**Computed density of states near the Fermi level and formation energy of crystals that contain tin**

We calculated the density of states near the Fermi level and formation energy of 9 crystals that contain tin with PBEsol, using GPAW 26.7.0, and the results are collected in the table. The mean atomic mass is not a calculated result. It follows directly from the formula.

```
crystal,structure,DOS within 0.2 eV of the Fermi level (states/eV per atom),formation energy (eV/atom),mean atomic mass (u)
Si5SnC4,Cm,0.20,0.517,30.72
Li2CdSnPb2,R3m,0.33,-0.155,109.90
NaSnS2,R-3m,0.52,-0.747,51.45
Ag3AuSn4,C2/m,0.36,-0.072,124.43
GeSnP2,I-42d,0.32,0.127,63.32
MgSnS2,P4/mmm,0.06,-0.878,51.78
Sn3P2S3,P-62m,0.51,0.149,64.28
Ni3Sn2Sb2,Cm,0.41,-0.262,93.86
Cd2SnTeSe2,P-3m1,0.13,-0.397,104.85
```

- No crystal in the table exceeds NaSnS2 in density of states near the Fermi level, which reaches 0.52 states/eV per atom there, and none falls below MgSnS2, at 0.06 states/eV per atom.
- If we set the density of states near the Fermi level against the formation energy, no clear pattern emerges for these crystals.
- Compare NaSnS2 with Sn3P2S3. The density of states near the Fermi level is almost equal (0.52 states/eV per atom against 0.51 states/eV per atom), while the formation energy is -0.747 eV/atom for the one and 0.149 eV/atom for the other.